**Worked example: density of states near the Fermi level, electron mean free path at 300 K and density of crystals of space group P6_3/mmc**

The table below lists the density of states near the Fermi level, electron mean free path at 300 K and density of 15 crystals of space group P6_3/mmc, all calculated with PBEsol in the unnamed plane-wave code.

| crystal | DOS within 0.2 eV of the Fermi level (states/eV per atom) | electron mean free path at 300 K (nm) | density (g/cm³) |
|---|---|---|---|
| Ir3Mo | 0.578 | 8 | 19.650 |
| Ag3Au | 0.302 | 35 | 12.900 |
| Hf2SnC | 0.372 | 10 | 11.942 |
| Hf2InC | 0.242 | 17 | 11.661 |
| Ni3Ge | 0.665 | 11 | 9.421 |
| Cu | 0.315 | 37 | 9.320 |
| ZrNi3 | 0.269 | 41 | 8.791 |
| ZrNi2Sn | 0.684 | 6 | 8.734 |
| MgAg3 | 0.265 | 32 | 8.508 |
| Nb2InC | 0.439 | 7 | 8.381 |
| Nb2GaC | 0.424 | 7 | 7.836 |
| Nb2AlC | 0.396 | 9 | 6.518 |
| Ti2InGe | 0.625 | 5 | 6.240 |
| Zr2S | 0.435 | 5 | 6.017 |
| Ti2SiN | 0.359 | 11 | 4.762 |

In most cases, the crystal with the higher density of states near the Fermi level has the shorter electron mean free path at 300 K. Ni3Ge and Nb2GaC go against this. The density of states near the Fermi level is higher for Ni3Ge (0.665 states/eV per atom) than for Nb2GaC (0.424 states/eV per atom), whereas the electron mean free path at 300 K of Ni3Ge, 11 nm, is longer than that of Nb2GaC, 7 nm.